Listed here are 10 crystals that contain strontium with their degree of spin polarisation near the Fermi level and density of states near the Fermi level, calculated at the LDA level using SIESTA 5.4.2. All structures had first been relaxed using r2SCAN.

| crystal | degree of spin polarisation (%) | DOS within 0.2 eV of the Fermi level (states/eV per atom) |
|---|---|---|
| BaSrHfVO6 (F-43m) | 89 | 0.3 |
| Sr2TiCrO6 (Fm-3m) | 100 | 0.4 |
| Sr2CrGeO6 (Fm-3m) | 100 | 0.4 |
| Sr2VO4 (I4/mmm) | 81 | 0.3 |
| Sr2CrPbO6 (Fm-3m) | 99 | 0.5 |
| Sr2CoWO6 (I4/m) | 98 | 0.5 |
| Sr2HfCrO6 (Fm-3m) | 100 | 0.4 |
| Sr2CrSnO6 (Fm-3m) | 100 | 0.4 |
| SrHfFe2O6 (R32) | 40 | 0.6 |
| Sr2MnO3 (Immm) | 28 | 0.2 |

In this table, the density of states near the Fermi level and the degree of spin polarisation near the Fermi level show no clear relation to each other. The mean degree of spin polarisation near the Fermi level is 100 % for the 5 crystals that contain chromium and 67 % for the others.

Such calculations cannot establish that all of these crystals can be made. Some of them have only been described on paper.